Crystals that contain tin: calculated mean nearest-neighbour distance and band gap

The table below lists the mean nearest-neighbour distance and band gap of 10 crystals that contain tin, calculated with r2SCAN+rVV10 in the unnamed plane-wave code. Unlike the other columns, the mean atomic mass comes from the formula alone, not from the calculations.

```json
[
  {"crystal": "NiAuSn", "structure": "I4/mmm", "mean atomic mass (u)": 124.8, "mean nearest-neighbour distance (Å)": 2.668, "band gap (eV)": 0.000},
  {"crystal": "CuSn2", "structure": "fluorite", "mean atomic mass (u)": 100.3, "mean nearest-neighbour distance (Å)": 2.724, "band gap (eV)": 0.000},
  {"crystal": "Au5Sn", "structure": "R32", "mean atomic mass (u)": 183.9, "mean nearest-neighbour distance (Å)": 2.915, "band gap (eV)": 0.000},
  {"crystal": "Ge3SnO4", "structure": "I4mm", "mean atomic mass (u)": 50.1, "mean nearest-neighbour distance (Å)": 2.066, "band gap (eV)": 0.806},
  {"crystal": "GeSnO4", "structure": "Cmmm", "mean atomic mass (u)": 42.6, "mean nearest-neighbour distance (Å)": 1.917, "band gap (eV)": 1.887},
  {"crystal": "SnPb2Se3", "structure": "P-3m1", "mean atomic mass (u)": 128.3, "mean nearest-neighbour distance (Å)": 3.034, "band gap (eV)": 0.169},
  {"crystal": "Si2Sn", "structure": "P3m1", "mean atomic mass (u)": 58.3, "mean nearest-neighbour distance (Å)": 2.467, "band gap (eV)": 0.345},
  {"crystal": "TiZn2SnO6", "structure": "R3", "mean atomic mass (u)": 39.3, "mean nearest-neighbour distance (Å)": 1.955, "band gap (eV)": 3.184},
  {"crystal": "PbSnS2", "structure": "Amm2", "mean atomic mass (u)": 97.5, "mean nearest-neighbour distance (Å)": 2.636, "band gap (eV)": 0.746},
  {"crystal": "Hf3SnSe8", "structure": "P-3m1", "mean atomic mass (u)": 107.2, "mean nearest-neighbour distance (Å)": 2.678, "band gap (eV)": 0.000}
]
```

GeSnO4 and SnPb2Se3 mark the lower and upper limits of the mean nearest-neighbour distance, with 1.917 Å and 3.034 Å respectively. Crystals with a higher mean atomic mass tend to have a larger mean nearest-neighbour distance as well, though not without exceptions. The trend has exceptions. NiAuSn has a higher mean atomic mass than CuSn2 (124.8 u against 100.3 u), yet its mean nearest-neighbour distance, 2.668 Å, is smaller than that of CuSn2, 2.724 Å.